Calculated values of Young's modulus and lattice parameter c are given below for 14 crystals of the WC type. All were obtained with PET-OMat-S using UPET 0.3.1.

```
crystal	Young's modulus (GPa)	c (Å)
WC	643	2.85
VN	622	2.65
TaN	538	2.89
NbN	516	2.89
TiN	424	2.69
TaP	313	3.34
NbP	288	3.34
TaAs	252	3.49
CuIr	214	4.36
WGe	208	3.78
WSi	207	3.59
CoCu	174	4.23
NiPd	150	4.24
ZrHf	124	5.12
```

Of all entries, the Young's modulus is highest for WC (643 GPa) and lowest for ZrHf (124 GPa). Where the lattice parameter c is larger, the Young's modulus is, as a rule, lower. An exception is formed by TaN and TiN: the lattice parameter c of TaN (2.89 Å) is larger than that of TiN (2.69 Å), yet its Young's modulus (538 GPa) is higher than that of TiN (424 GPa).